A data brief on crystals that contain oxygen: minimum direct gaps

Listed here are 17 crystals that contain oxygen together with their minimum direct gaps. The values come from HSE06 calculations run in the unnamed code. Before these calculations, all structures were relaxed with r2SCAN. The mean atomic mass is not a result of the calculations. It follows directly from the formula.

```
crystal    structure  minimum direct gap (eV)  mean atomic mass (u)
GaInO3          R-3c                      3.1                  46.5
ScPb2SbO6     P4/mmm                      3.4                  67.7
LaLuGa2O6      I-42m                      5.4                  54.9
SnO2            Pbcn                      3.1                  50.2
BaSrTi2O6       Amm2                      3.9                  41.7
La2MgGeO6        R-3                      6.1                  47.1
BaCu2O2     I4_1/amd                      2.6                  59.3
CaO2          I4/mmm                      5.0                  24.0
LuInO3          R-3c                      3.2                  67.6
SrCaTi2O6      Fm-3m                      3.4                  31.9
NaCoO2          R-3m                      4.3                  28.5
YVO4        I4_1/amd                      4.5                  34.0
ZrTiO4          Pmma                      3.7                  33.8
SrTi2PbO6     P4/mmm                      3.4                  48.7
Ba2LaNbO6       C2/m                      4.7                  60.2
LuVO4       I4_1/amd                      4.5                  48.3
TeSO6            R-3                      3.1                  32.0
```

Across these entries, the minimum direct gap and the mean atomic mass vary without an evident pattern between them. The mean minimum direct gap is 5.4 eV among the 3 crystals that contain lanthanum and 3.7 eV among those that do not. Whether every crystal here can be made is beyond what these calculations show. Some of them exist only on paper.